**Minimum direct gaps of crystals of three elements**

We calculate the minimum direct gaps of 11 crystals of three elements with PBE+D3, running SIESTA, and collect the results in this table. All structures use geometries that PBEsol relaxed beforehand. The mean atomic mass column needs only the formula of each crystal, not a calculation.

| crystal | structure | minimum direct gap (eV) | mean atomic mass (u) |
|---|---|---|---|
| Mg5ZnO6 | C2/m | 3.76 | 23.57 |
| Lu2ZnO4 | I4/mmm | 3.06 | 68.47 |
| MgGeN2 | Pna2_1 | 2.82 | 31.24 |
| Lu2MgS4 | spinel | 1.68 | 71.78 |
| Zn5Te4Se | Imm2 | 1.35 | 91.63 |
| Al5GaSb6 | Pmm2 | 1.14 | 77.93 |
| Ge3SnO8 | Immm | 0.98 | 38.72 |
| Ga4As3P | Pm | 0.89 | 66.83 |
| Zn2TeSe | R3m | 0.79 | 84.33 |
| GaInP2 | P3m1 | 0.76 | 61.62 |
| GaCuO2 | Pna2_1 | 0.22 | 41.32 |

The mean atomic mass varies without any clear dependence on the minimum direct gap. Mg5ZnO6 has the largest minimum direct gap in the table, at 3.76 eV, and GaCuO2 has the smallest, at 0.22 eV. The 3 crystals that contain magnesium have a mean minimum direct gap of 2.75 eV. The others average 1.15 eV.